Table of computed minimum direct gaps for crystals that contain germanium

Below we give the minimum direct gaps for 10 crystals that contain germanium, as calculated with TPSS in VASP. The crystal structures come from a prior relaxation with PBE. The mean atomic mass does not come from the calculations but follows directly from the formula.

| crystal | mean atomic mass (u) | minimum direct gap (eV) |
|---|---|---|
| In2Ge2O7 (C2/m) | 44.3 | 1.909 |
| SiGe (Pmma) | 50.4 | 0.653 |
| Hf5GeN8 (I-4) | 76.9 | 1.824 |
| SiGe (Cm) | 50.4 | 0.587 |
| Ge3N4 (Fd-3m) | 39.1 | 1.912 |
| Si2GeSn3N8 (C2) | 42.6 | 1.047 |
| TiGeO3 (cubic perovskite) | 33.7 | 2.193 |
| GeSnSb4Se8 (Cm) | 93.6 | 0.318 |
| SiGe5 (Imm2) | 65.2 | 0.240 |
| ZrHfGe2O8 (I-4) | 45.2 | 4.190 |

- Of all entries, ZrHfGe2O8 shows the largest minimum direct gap, at 4.190 eV, while SiGe5 shows the smallest minimum direct gap, at 0.240 eV.
- The mean atomic mass and the minimum direct gap run in opposite directions: where the mean atomic mass is higher, the minimum direct gap is usually smaller.
- The trend does not hold for Hf5GeN8 and SiGe (Cm). Although the mean atomic mass of Hf5GeN8 is higher (76.9 u against 50.4 u), its minimum direct gap is larger (1.824 eV against 0.587 eV).
- We find a further counterexample in ZrHfGe2O8 and Ge3N4. With 45.2 u, ZrHfGe2O8 has the higher mean atomic mass, while Ge3N4 reaches 39.1 u. The minimum direct gap of ZrHfGe2O8, however, is larger, at 4.190 eV compared with 1.912 eV for Ge3N4.
- We split the table into the 3 crystals that contain oxygen and the others. Their mean minimum direct gap is 2.764 eV and 0.940 eV, respectively.

Such calculations cannot tell whether each crystal is accessible in practice. Some of the structures exist only on paper.